For 6 crystals that contain indium, the density, estimated Vickers hardness, band gap and mean nearest-neighbour distance were calculated with r2SCAN+SOC, using the unnamed plane-wave code, and the results are collected in the following table.

\begin{tabular}{lrrrrr}
\hline
crystal & structure & density (g/cm³) & estimated Vickers hardness (GPa) & band gap (eV) & mean nearest-neighbour distance (Å) \\
\hline
Ga3In2Sb5 & C2 & 5.565 & 4 & 0.00 & 2.70 \\
GaInSbAs & R3m & 5.520 & 5 & 0.00 & 2.55 \\
In4SbAsP2 & R3m & 5.199 & 4 & 0.00 & 2.61 \\
GaIn3N4 & Pm & 6.753 & 10 & 0.34 & 2.05 \\
Ga3In2As5 & C2 & 5.429 & 6 & 0.44 & 2.49 \\
AlIn3N4 & Pm & 6.271 & 10 & 0.73 & 2.02 \\
\hline
\end{tabular}

A mean estimated Vickers hardness of 4 GPa is found for the 3 crystals that contain antimony, as against 9 GPa for the rest of the table. The table shows a broad inverse tendency: where the mean nearest-neighbour distance is larger, the estimated Vickers hardness is usually lower.